Table of density and formation energy for crystals that contain aluminium

Calculations with vdW-DF-cx in SIESTA supply the density and formation energy of the 19 crystals that contain aluminium shown below.

\begin{tabular}{lrr}
\hline
crystal & density (g/cm³) & formation energy (eV/atom) \\
\hline
TiAl3 (I4/mmm) & 3.38 & -0.4027 \\
Al2GaSbAs2 (P3m1) & 4.26 & -0.3030 \\
Al2In (Cmcm) & 4.54 & 0.1414 \\
AlCuSe2 (R3m) & 4.61 & -0.4811 \\
Al2In4Sb2AsP3 (Cm) & 4.66 & -0.2105 \\
AlAgSe2 (R3m) & 4.76 & -0.3982 \\
AlAgSe2 (I-42d) & 4.88 & -0.5744 \\
Sc2Al3InN6 (Cm) & 4.98 & -1.4477 \\
AlGaO3 (R32) & 5.15 & -2.5893 \\
Al2GaInO6 (R3) & 5.54 & -2.4744 \\
TaNbAl6 (Cmmm) & 5.69 & -0.3643 \\
La4Al12CuAgAu2 (I4mm) & 5.84 & -0.5507 \\
AlAuSe2 (R3m) & 6.16 & -0.2419 \\
La2AlCu (P4/mmm) & 6.17 & -0.1847 \\
Mn3AlAuO8 (Cm) & 6.35 & -1.7967 \\
Al3In3Ni2 (P2/m) & 6.36 & 0.0498 \\
AlCu6Ge (Pmm2) & 8.09 & -0.1001 \\
VAlBi (P3\_112) & 8.56 & 0.2377 \\
HfAl2Ru (F-43m) & 8.81 & -0.4831 \\
\hline
\end{tabular}

The values of density lie between 3.38 g/cm³, found for TiAl3, and 8.81 g/cm³, found for HfAl2Ru. The values of the density and those of the formation energy vary independently of one another, as far as this table shows. Down one group of the periodic table, with all other elements unchanged, the density rises steadily: AlCuSe2 4.61 g/cm³, AlAgSe2 (R3m) 4.76 g/cm³, AlAuSe2 6.16 g/cm³. A similar density, 6.35 g/cm³ for Mn3AlAuO8 and 6.36 g/cm³ for Al3In3Ni2, is accompanied here by a distinct difference in formation energy, −1.7967 eV/atom as compared with 0.0498 eV/atom.